The formation energy and transverse speed of sound of crystals that contain aluminium from calculation

Listed below are the formation energy and transverse speed of sound of 11 crystals that contain aluminium. All values were calculated with PBEsol in GPAW 26.7.0.

| crystal | structure | formation energy (eV/atom) | transverse speed of sound (km/s) |
|---|---|---|---|
| Li2AlInSe4 | I-4 | -0.9458 | 1.92 |
| YAlN2 | R-3m | -1.3847 | 4.45 |
| Al3Ag | Cu3Au type | 0.0204 | 2.19 |
| Al3Ir | Cu3Au type | -0.4616 | 2.87 |
| Al3BSb2As2 | Amm2 | 0.0081 | 2.96 |
| Al2GaInSb4 | Cm | -0.1090 | 2.34 |
| AlCu2Au | Pmmm | -0.1947 | 1.92 |
| Al2SbAs | Pmn2_1 | -0.2576 | 2.89 |
| AlNiCu | P3m1 | -0.1411 | 2.92 |
| AlInO3 | R3c | -2.3107 | 4.07 |
| LuAlIn2 | P4/mmm | -0.3637 | 2.13 |

The data show no clear connection between the formation energy and the transverse speed of sound.